# Single layers: ionisation energy and minimum direct gap

The table below gives ionisation energy and minimum direct gap for 8 single layers, all calculated with PW91 using Quantum ESPRESSO 7.5. Before these calculations, the structures had been relaxed with PBEsol.

| crystal | ionisation energy (eV) | minimum direct gap (eV) |
|---|---|---|
| GaS | 6.3 | 2.742 |
| ZrNCl | 6.7 | 2.139 |
| ZrBrN | 6.3 | 2.048 |
| GaTe | 5.3 | 2.005 |
| ZrIN | 5.1 | 1.806 |
| HfSeS | 5.8 | 1.657 |
| BiSbTeSe2 | 5.6 | 1.229 |
| Sc2GeTe4 | 5.3 | 1.170 |

Ionisation energy ranges from 5.1 eV for ZrIN up to 6.7 eV for ZrNCl. Sorting by minimum direct gap puts the crystals roughly, but not exactly, in order of rising ionisation energy. One exception is GaTe: its minimum direct gap is larger than that of HfSeS (2.005 eV against 1.657 eV), yet its ionisation energy is lower (5.3 eV against 5.8 eV). For the crystals that contain tellurium, 3 in all, the ionisation energy averages 5.4 eV. For the remaining ones it averages 6.0 eV.